### Crystals of three elements and their computed density and volume per atom

Calculations with PBEsol in VASP supply the density and volume per atom of 9 crystals of three elements, and the table collects the results.

```
crystal   structure  density (g/cm³)  volume per atom (Å³)
Ti5Cr2N7       C2/m             5.81                  9.01
Co2Ni9Pt     P4/mmm            10.76                 10.82
Fe8CoNi3      P-3m1             8.70                 10.84
HfSn5N8       F-43m             7.96                 13.18
ZrGaNi2     Heusler             8.42                 13.72
PdWSi         P-62m            12.48                 14.12
In2Ni2Cu       P3m1             8.73                 15.62
CuBiO2         Immm             7.76                 16.30
ScCdSn        P-62m             6.81                 22.44
```

Of all the crystals in the table, ScCdSn has the largest volume per atom, at 22.44 Å³, whereas Ti5Cr2N7 has the smallest volume per atom, at 9.01 Å³. Comparing the density with the volume per atom across the table, we find no consistent pattern connecting them. The relation used throughout is simple: density is the mean atomic mass divided by the volume per atom. Expressing the mass in u and the volume in Å³, we multiply by 1.6605 to arrive at g/cm³.